**The Poisson's ratio, density and entropy at 298 K of crystals of space group Im-3m**

For 17 crystals of space group Im-3m, the following table gives the Poisson's ratio, density and entropy at 298 K as calculated with PBEsol in VASP 6.6.1.

| crystal | Poisson's ratio | density (g/cm³) | entropy at 298 K (J/(K·mol of atoms)) |
|---|---|---|---|
| Sc4Ag3Rh | 0.3367 | 6.8 | 40.2 |
| Al4CoOs3 | 0.2881 | 11.7 | 26.6 |
| Al4Ru3Os | 0.2794 | 9.4 | 26.0 |
| Ti4Fe3Re | 0.2910 | 8.7 | 25.6 |
| Al4Rh3Ir | 0.2973 | 9.6 | 25.5 |
| Li3ScPd4 | 0.3107 | 7.3 | 30.0 |
| Zn3AlRh4 | 0.2989 | 10.0 | 30.1 |
| Al4CoRu3 | 0.2739 | 7.6 | 24.4 |
| Al4Co3Ru | 0.2296 | 6.8 | 21.9 |
| Ti4FeRe3 | 0.3159 | 11.8 | 28.4 |
| RuOs3Si4 | 0.3074 | 12.9 | 25.2 |
| Y4CdHg3 | 0.3297 | 9.0 | 49.3 |
| Sc4CuRu3 | 0.3172 | 7.1 | 31.7 |
| ScAl3Ir4 | 0.2861 | 13.2 | 27.7 |
| Sc3AlIr4 | 0.3014 | 12.5 | 30.2 |
| ScTi3Ru4 | 0.2895 | 8.5 | 27.1 |
| Sc4Cu3Ag | 0.3184 | 5.7 | 38.8 |

In most cases, a crystal with a higher entropy at 298 K also has a higher Poisson's ratio. An exception is ScAl3Ir4: its entropy at 298 K of 27.7 J/(K·mol of atoms) is higher than that of RuOs3Si4 (25.2 J/(K·mol of atoms)), while its Poisson's ratio of 0.2861 is lower than that of RuOs3Si4 (0.3074). Likewise, Al4CoOs3 has a higher entropy at 298 K than Al4Rh3Ir (26.6 J/(K·mol of atoms) versus 25.5 J/(K·mol of atoms)) and still has a Poisson's ratio that is lower, with 0.2881 against 0.2973.